Calculations with RPBE in VASP 6.6.1 give the band gap and electron affinity of 6 films that contain phosphorus, collected in the table below. Structural relaxation was done beforehand, with PBEsol.

```
crystal           crystal structure    film  band gap (eV)  electron affinity (eV)
PtP2(001)                      Pa-3   5.7 Å           0.54                   4.754
Al2AsP(11-20)                   R3m  15.8 Å           1.10                   4.304
AlIn2P2N(11-20)                P3m1   5.8 Å           0.72                   4.283
Al5As2P3(100)                  Imm2   7.9 Å           1.35                   4.195
GaBP2(11-20)                   P3m1   7.0 Å           0.95                   4.122
Al2InAsP2(11-20)               P3m1   8.0 Å           1.35                   4.032
```

By and large, the larger the electron affinity, the smaller the band gap. Not every pair fits. With an electron affinity of 4.304 eV, Al2AsP(11-20) is ahead of AlIn2P2N(11-20) at 4.283 eV, but its band gap of 1.10 eV is larger than the 0.72 eV of AlIn2P2N(11-20). PtP2(001) tops the list for electron affinity with 4.754 eV, while Al2InAsP2(11-20) comes last with 4.032 eV.